Results for films that contain mercury: electron affinity and minimum direct gap

This table gathers calculated values of the electron affinity and minimum direct gap for 13 films that contain mercury. All of them come from PBEsol calculations run in GPAW. Before these calculations, the crystal structures had been relaxed with a different method, r2SCAN.

```json
[
  {"crystal": "HgPbS2(11-20)", "crystal structure": "R3m", "film": "4.1 Å", "electron affinity (eV)": 3.36, "minimum direct gap (eV)": 1.9},
  {"crystal": "ZnHgSeS(11-20)", "crystal structure": "R3m", "film": "4.0 Å", "electron affinity (eV)": 3.83, "minimum direct gap (eV)": 2.0},
  {"crystal": "Hg2TeS(11-20)", "crystal structure": "R3m", "film": "4.4 Å", "electron affinity (eV)": 3.84, "minimum direct gap (eV)": 1.4},
  {"crystal": "Hg3TeS2(11-20)", "crystal structure": "P3m1", "film": "4.4 Å", "electron affinity (eV)": 3.92, "minimum direct gap (eV)": 1.4},
  {"crystal": "MgCdHgTe3(010)", "crystal structure": "Imm2", "film": "9.2 Å", "electron affinity (eV)": 3.99, "minimum direct gap (eV)": 1.3},
  {"crystal": "ZnHg2Te3(010)", "crystal structure": "Imm2", "film": "6.9 Å", "electron affinity (eV)": 4.04, "minimum direct gap (eV)": 1.0},
  {"crystal": "ZnHgTeSe(11-20)", "crystal structure": "P3m1", "film": "6.5 Å", "electron affinity (eV)": 4.14, "minimum direct gap (eV)": 1.4},
  {"crystal": "HgCdTe2(11-20)", "crystal structure": "R3m", "film": "9.4 Å", "electron affinity (eV)": 4.18, "minimum direct gap (eV)": 1.0},
  {"crystal": "HgGeS(11-20)", "crystal structure": "P3m1", "film": "10.7 Å", "electron affinity (eV)": 4.19, "minimum direct gap (eV)": 1.2},
  {"crystal": "HgP4(010)", "crystal structure": "P2_1/c", "film": "15.6 Å", "electron affinity (eV)": 4.40, "minimum direct gap (eV)": 0.5},
  {"crystal": "HgSe(10-10)", "crystal structure": "P3_121", "film": "9.8 Å", "electron affinity (eV)": 4.59, "minimum direct gap (eV)": 1.3},
  {"crystal": "Hg2SeS(11-20)", "crystal structure": "P3m1", "film": "8.5 Å", "electron affinity (eV)": 4.64, "minimum direct gap (eV)": 0.9},
  {"crystal": "ZnHgS2(10-10)", "crystal structure": "P6_3mc", "film": "10.2 Å", "electron affinity (eV)": 4.84, "minimum direct gap (eV)": 0.7}
]
```

Of the crystals in the table, ZnHgSeS(11-20) has the largest minimum direct gap, at 2.0 eV, and HgP4(010) the smallest minimum direct gap, at 0.5 eV. For most pairs of crystals in the table, the one whose minimum direct gap is larger has the smaller electron affinity. Not every pair fits the tendency. The minimum direct gap of HgSe(10-10) (1.3 eV) is larger than that of ZnHg2Te3(010) (1.0 eV), but the electron affinity of HgSe(10-10), 4.59 eV, is larger than the 4.04 eV found for ZnHg2Te3(010).